The table lists the calculated surface energy, electron affinity and minimum direct gap of 11 films with (010) faces, obtained at the PBE level with GPAW 26.7.0.

```
crystal,crystal structure,film,surface energy (J/m²),electron affinity (eV),minimum direct gap (eV)
Sb4Te3Se3(010),C2/m,4.1 Å,0.107,3.498,1.63
Sb2Te2Se(010),Cm,4.2 Å,0.122,3.514,1.56
SbAsTe2S(010),C2/m,8.1 Å,0.269,3.615,1.24
ZnCd2Se2S(010),Cm,8.4 Å,0.291,4.250,1.58
ZnCd2SeS2(010),Imm2,8.3 Å,0.332,4.288,1.47
SnS(010),Pnma,6.0 Å,0.382,4.255,1.01
Al3Ga2Sb3As2(010),Cm,4.3 Å,0.439,3.709,1.50
In4SbAsP2(010),Cm,6.6 Å,0.490,4.424,0.79
TiSnPb2O6(010),Amm2,16.0 Å,0.514,3.257,2.16
Al4SbAsP2(010),Cm,10.1 Å,0.648,4.522,0.91
Ba2LaNbO6(010),C2/m,12.3 Å,0.907,2.457,2.51
```

The minimum direct gap ranged from 0.79 eV for In4SbAsP2(010) to 2.51 eV for Ba2LaNbO6(010). Where the minimum direct gap was larger, the electron affinity was usually smaller. One exception was ZnCd2Se2S(010) compared with SbAsTe2S(010). Its minimum direct gap was larger, at 1.58 eV versus 1.24 eV, but its electron affinity, at 4.250 eV, was larger than the 3.615 eV of SbAsTe2S(010). Averaged over the 4 crystals that contain arsenic, the minimum direct gap came to 1.11 eV. For the others it was 1.70 eV.